**Density of states near the Fermi level and formation energy for a set of crystals that contain nickel**

Calculations with PBE in SIESTA 5.4.2 give the density of states near the Fermi level and formation energy for each of the 15 crystals that contain nickel in the table.

```
crystal        structure  DOS within 0.2 eV of the Fermi level (states/eV per atom)  formation energy (eV/atom)
LiLa2NiSb4         P-4m2                                                      0.418                       -0.80
HfNiIrSi2          I-4m2                                                      0.553                       -0.76
NiPd2PtSi4            Pm                                                      0.302                       -0.52
NiPdSi2           Pmc2_1                                                      0.259                       -0.47
AlNiPtAs          Pmn2_1                                                      0.330                       -0.46
Ni3PdSi3Ge            Pm                                                      0.334                       -0.40
Ga2NiPt           P4/mmm                                                      0.464                       -0.39
NiPdSiGe          Pmn2_1                                                      0.287                       -0.37
Fe3Ni3AsP2            Pm                                                      0.676                       -0.35
Ni2Si       antifluorite                                                      0.707                       -0.33
MnCoNi3Pt3          Pmm2                                                      1.065                       -0.17
Al4NiCu2             R3m                                                      0.433                       -0.05
NiPtAsI             P3m1                                                      0.620                        0.02
NiRu5              P-6m2                                                      1.006                        0.05
Fe2NiCu             P3m1                                                      0.796                        0.08
```

There is a general trend in the table. When the density of states near the Fermi level is higher, the formation energy is in most cases higher as well. The trend does not hold for HfNiIrSi2 and NiPdSiGe. Although HfNiIrSi2 has the higher density of states near the Fermi level, 0.553 states/eV per atom compared with 0.287 states/eV per atom, its formation energy of -0.76 eV/atom is lower than that of NiPdSiGe, -0.37 eV/atom. Averaged over the 6 crystals that contain silicon, the formation energy comes to -0.47 eV/atom, compared with -0.23 eV/atom for the rest. Of the crystals in the table, Fe2NiCu has the highest formation energy (0.08 eV/atom) and LiLa2NiSb4 has the lowest formation energy (-0.80 eV/atom).